# A table of mean nearest-neighbour distance and band gap for crystals of space group R3

I calculated the mean nearest-neighbour distance and band gap of 6 crystals of space group R3 with r2SCAN. The program used was VASP. The results are collected in the table. The mean atomic mass column was not calculated. It comes from the formula of each crystal.

| crystal | mean nearest-neighbour distance (Å) | mean atomic mass (u) | band gap (eV) |
|---|---|---|---|
| AlIn3O6 | 1.994 | 46.7 | 2.41 |
| La2LuScO6 | 2.203 | 59.4 | 3.99 |
| GaIn5N6 | 2.071 | 60.7 | 0.29 |
| RuMo3Ge4 | 2.478 | 84.9 | 0.00 |
| Ru3MoGe4 | 2.452 | 86.2 | 0.00 |
| Pd4Sb4TeSe3 | 2.663 | 106.4 | 0.00 |

In most cases, a larger band gap goes with a lower mean atomic mass. One exception can be seen when La2LuScO6 is compared with AlIn3O6. La2LuScO6 has the larger band gap, 3.99 eV against 2.41 eV. But its mean atomic mass is higher, 59.4 u against 46.7 u.